The table below lists the density of states near the Fermi level and work function of 11 films that contain tantalum, as calculated with r2SCAN+rVV10 in VASP 6.6.1. All crystal structures had been relaxed with PBE before the present calculations were made.

| crystal | crystal structure | film | DOS within 0.2 eV of the Fermi level (states/eV per atom) | work function (eV) |
|---|---|---|---|---|
| TaPd3(100) | I4/mmm | 3.9 Å | 1.1 | 4.98 |
| Ta2W(110) | P4/mmm | 6.9 Å | 1.2 | 4.93 |
| TaNb3(110) | Fm-3m | 9.4 Å | 1.3 | 4.79 |
| TaVH(010) | Fdd2 | 4.5 Å | 0.7 | 4.54 |
| ScTaRu2Si2(100) | Pmn2_1 | 6.0 Å | 0.6 | 4.48 |
| Ta3Si4Ge2(001) | C2 | 20.0 Å | 0.5 | 4.42 |
| HfTa2C3(001) | Immm | 19.2 Å | 0.3 | 4.28 |
| Ta2NbSi6(001) | C222 | 19.8 Å | 0.5 | 4.26 |
| TaNb2N3(10-10) | P-62m | 13.4 Å | 0.3 | 4.08 |
| Hf2Ta3C5(110) | I4/mmm | 9.1 Å | 0.2 | 3.57 |
| TiTaNbC3(110) | I4mm | 4.4 Å | 0.4 | 3.44 |

At 4.98 eV, the work function of TaPd3(100) is the largest in this set. That of TiTaNbC3(110), at 3.44 eV, is the smallest. The data indicate that work function and density of states near the Fermi level tend to increase together. A larger work function is mostly accompanied by a higher density of states near the Fermi level. This does not hold for TaPd3(100) and TaNb3(110). The work function is 4.98 eV for TaPd3(100) and 4.79 eV for TaNb3(110), whereas the density of states near the Fermi level is 1.1 states/eV per atom for TaPd3(100) and 1.3 states/eV per atom for TaNb3(110), so that the density of states near the Fermi level of TaPd3(100) is lower. A mean work function of 3.76 eV is obtained for the 3 crystals that contain carbon, against 4.56 eV for all others.